Band gaps for a set of crystals of three elements

For 11 crystals of three elements, the band gaps were calculated with r2SCAN+D3(BJ), using GPAW, and are collected in the table below. The structures used here come from an earlier relaxation with r2SCAN. Note on the mass column: these values follow from the formulas and are not calculated results.

| crystal | band gap (eV) | mean atomic mass (u) |
|---|---|---|
| KClF4 (I4/mcm) | 4.018 | 25.1 |
| Si6GeC5 (P31m) | 1.869 | 25.1 |
| Si3Ge3N8 (Cc) | 4.081 | 29.6 |
| Li6SbAs (P4/nmm) | 1.294 | 29.8 |
| Al2SeS2 (Imm2) | 1.655 | 39.4 |
| GaInS3 (P6_3/mmc) | 0.303 | 56.1 |
| CsGaCl3 (cubic perovskite) | 0.000 | 61.8 |
| AlIn5P6 (Pmm2) | 1.341 | 65.6 |
| Al3GaSb4 (Amm2) | 0.851 | 79.7 |
| GaInAs2 (P-4m2) | 0.311 | 83.6 |
| InAgSe2 (I4_1/amd) | 0.000 | 95.2 |

Compare Si3Ge3N8 and Li6SbAs. With a mean atomic mass of 29.6 u and 29.8 u, they are almost alike in this respect, yet the band gap is 4.081 eV for Si3Ge3N8 and 1.294 eV for Li6SbAs. The band gap mostly runs against the mean atomic mass: crystals with a higher mean atomic mass generally show a smaller band gap. An exception can be seen in GaInAs2 and CsGaCl3. With a mean atomic mass of 83.6 u against 61.8 u, GaInAs2 has the higher mean atomic mass, and still its band gap is larger: 0.311 eV against 0.000 eV for CsGaCl3. Among the crystals, 4 contain gallium. Their mean band gap is 0.366 eV, while the other crystals have a mean of 2.037 eV.